Results for Debye temperature, lattice parameter c and elastic constant C44 of crystals with the wurtzite structure

Calculated values of the Debye temperature, lattice parameter c and elastic constant C44 are reported here for 7 crystals with the wurtzite structure. All calculations were carried out in UPET at the PET-MAD-S 1.6 level.

| crystal | elastic Debye temperature (K) | c (Å) | C44 (GPa) |
|---|---|---|---|
| HgTe | 137.1 | 7.648 | 11 |
| HgS | 149.4 | 6.856 | 10 |
| InSb | 193.7 | 7.614 | 16 |
| MgTe | 195.7 | 7.469 | 12 |
| GaAs | 322.1 | 6.606 | 33 |
| WN | 358.4 | 6.268 | 57 |
| ZnO | 395.2 | 5.215 | 37 |

The Debye temperature ranges from 137.1 K for HgTe to 395.2 K for ZnO. A tendency is seen for the elastic constant C44 to rise with the Debye temperature: a higher Debye temperature mostly goes with a higher elastic constant C44. An exception is found in HgS and HgTe: the Debye temperature of HgS is higher (149.4 K against 137.1 K), yet its elastic constant C44 is lower (10 GPa against 11 GPa).